# Table of maximum zone-centre phonon frequency without LO shift and longitudinal speed of sound for crystals that contain silicon

The table lists the maximum zone-centre phonon frequency without LO shift and longitudinal speed of sound of 7 crystals that contain silicon, calculated with PET-MAD-S 1.6 in UPET 0.3.1.

```
crystal           max. phonon at Γ, no LO shift (cm⁻¹)  longitudinal speed of sound (km/s)
Pd2SiGe (P2_1)                                     325                                 3.4
TaNbSiGe (Pmmm)                                    345                                 5.1
Si5Ge8Pb3 (Pmm2)                                   379                                 4.3
TiTaMoSi6 (P2)                                     398                                 7.4
Si3Ge3Sn2 (Cm)                                     454                                 5.0
Ti3NbSi4 (Pm)                                      456                                 7.7
SiGe (Pmma)                                        481                                 6.0
```

The highest maximum zone-centre phonon frequency without LO shift in the table belongs to SiGe (481 cm⁻¹), the lowest to Pd2SiGe (325 cm⁻¹). Crystals with a higher maximum zone-centre phonon frequency without LO shift mostly have a higher longitudinal speed of sound as well, though not without exception. Si5Ge8Pb3 has a higher maximum zone-centre phonon frequency without LO shift than TaNbSiGe (379 cm⁻¹ against 345 cm⁻¹), yet its longitudinal speed of sound is lower: 4.3 km/s against 5.1 km/s. With 454 cm⁻¹ and 456 cm⁻¹, the maximum zone-centre phonon frequency without LO shift of Si3Ge3Sn2 and Ti3NbSi4 is almost equal. Their longitudinal speed of sound differs clearly, 5.0 km/s for Si3Ge3Sn2 and 7.7 km/s for Ti3NbSi4.